For 9 crystals of space group P4/mmm, I give the density, mean nearest-neighbour distance, Young's modulus and bulk modulus below. These are calculated values, obtained with PET-MAD-S 1.6 as implemented in UPET.

| crystal | density (g/cm³) | mean nearest-neighbour distance (Å) | Young's modulus (GPa) | bulk modulus (GPa) |
|---|---|---|---|---|
| AgInTe2 | 7.268 | 2.996 | 63.3 | 50.0 |
| HfNbCN | 10.751 | 2.247 | 371.5 | 249.2 |
| InCu2Ag | 9.463 | 2.725 | 85.0 | 103.0 |
| InAuSn2 | 9.680 | 3.203 | 26.6 | 61.5 |
| SrCaPCl | 2.963 | 2.869 | 78.8 | 43.7 |
| RbN3 | 2.695 | 1.658 | 19.2 | 19.9 |
| La2MgInAg4 | 7.504 | 3.118 | 16.8 | 61.0 |
| Li3TlTeSe2 | 4.544 | 2.816 | 45.2 | 33.3 |
| Sc6GaBiC2 | 5.192 | 2.431 | 172.8 | 97.3 |

HfNbCN has the highest density here (10.751 g/cm³), while RbN3 has the lowest (2.695 g/cm³). As a rule, the density is higher where the bulk modulus is higher, with some exceptions. I note an exception in Sc6GaBiC2 and La2MgInAg4. The bulk modulus is 97.3 GPa for Sc6GaBiC2 and 61.0 GPa for La2MgInAg4, and the density is 5.192 g/cm³ and 7.504 g/cm³, so the density of Sc6GaBiC2 is lower. The crystals that contain indium, 4 in number, average 8.479 g/cm³ in density, while the rest average 5.229 g/cm³.

A calculation like this cannot tell me whether all of these crystals can be made. Some of them are known only on paper.